Point defects in crystals that contain beryllium: maximum gap near the Fermi level, change in volume per atom and distance to the site's neighbours

VASP calculations at the PBEsol level gave the maximum gap near the Fermi level, change in volume per atom and distance to the site's neighbours of the 7 point defects in crystals that contain beryllium listed here.

```json
[
  {"crystal": "BeF2", "crystal structure": "P6_222", "defect": "Cu-doped, cell of 27 atoms", "max. gap near the Fermi level (eV)": 4.6, "change in volume (%)": -1.484, "mean distance to neighbours (Å)": 1.88},
  {"crystal": "Zn3BeS4", "crystal structure": "P3m1", "defect": "P-doped, cell of 32 atoms", "max. gap near the Fermi level (eV)": 2.4, "change in volume (%)": 0.042, "mean distance to neighbours (Å)": 2.23},
  {"crystal": "Be4TeO7", "crystal structure": "F-43m", "defect": "Cl-doped, cell of 48 atoms", "max. gap near the Fermi level (eV)": 2.0, "change in volume (%)": 4.060, "mean distance to neighbours (Å)": 1.97},
  {"crystal": "BeTe", "crystal structure": "wurtzite", "defect": "12.5% Bi", "max. gap near the Fermi level (eV)": 1.5, "change in volume (%)": 0.510, "mean distance to neighbours (Å)": 2.49},
  {"crystal": "ZnBe3Te4", "crystal structure": "R3m", "defect": "Ag-doped, cell of 32 atoms", "max. gap near the Fermi level (eV)": 1.5, "change in volume (%)": 1.855, "mean distance to neighbours (Å)": 2.66},
  {"crystal": "Zn2Be3Cd2Te7", "crystal structure": "R3m", "defect": "4.76% As", "max. gap near the Fermi level (eV)": 1.3, "change in volume (%)": -1.488, "mean distance to neighbours (Å)": 2.35},
  {"crystal": "La3BePS4", "crystal structure": "P-43m", "defect": "Ag-doped, cell of 36 atoms", "max. gap near the Fermi level (eV)": 1.0, "change in volume (%)": 2.071, "mean distance to neighbours (Å)": 2.39}
]
```

The distance to the site's neighbours is largest for Ag-doped ZnBe3Te4 (2.66 Å) and smallest for Cu-doped BeF2 (1.88 Å). Crystals with a larger maximum gap near the Fermi level mostly have a smaller distance to the site's neighbours. Compare Ag-doped ZnBe3Te4 and Ag-doped La3BePS4: the maximum gap near the Fermi level is 1.5 eV against 1.0 eV, the distance to the site's neighbours 2.66 Å against 2.39 Å, so Ag-doped ZnBe3Te4 combines a larger maximum gap near the Fermi level with a distance to the site's neighbours that is larger.